Formation energy and effective electron mass of crystals of space group Cm

I ran PBEsol+D3(BJ) calculations in SIESTA 5.4.2 for 10 crystals of space group Cm. The table gives their formation energy and effective electron mass. One limit applies to the whole list. The calculations do not show whether the crystals can be made, and some are only on paper.

| crystal | formation energy (eV/atom) | electron mass (mₑ) |
|---|---|---|
| Cd4Te2SeS | -0.3732 | 0.1 |
| Zn6Cd2SeS7 | -0.7404 | 0.2 |
| AlGa2InO6 | -2.2182 | 0.2 |
| AlGaInN3 | -0.8722 | 0.2 |
| Al3In2Sb2As3 | -0.1553 | 0.1 |
| Ga2InN3 | -0.5916 | 0.1 |
| Al2InN3 | -1.1466 | 0.2 |
| Al3GaIn2N6 | -1.0089 | 0.2 |
| AlGa3In2N6 | -0.7314 | 0.1 |
| GaInH6N2F6 | -1.6900 | 0.6 |

Crystals with a higher formation energy mostly have a smaller effective electron mass. It is a tendency, not a strict rule. GaInH6N2F6 and AlGa2InO6 go against this. GaInH6N2F6 has the higher formation energy, -1.6900 eV/atom against -2.2182 eV/atom. Yet its effective electron mass is larger, 0.6 mₑ against 0.2 mₑ. Al3In2Sb2As3 comes out with the highest formation energy, -0.1553 eV/atom. At the other end is AlGa2InO6, with -2.2182 eV/atom.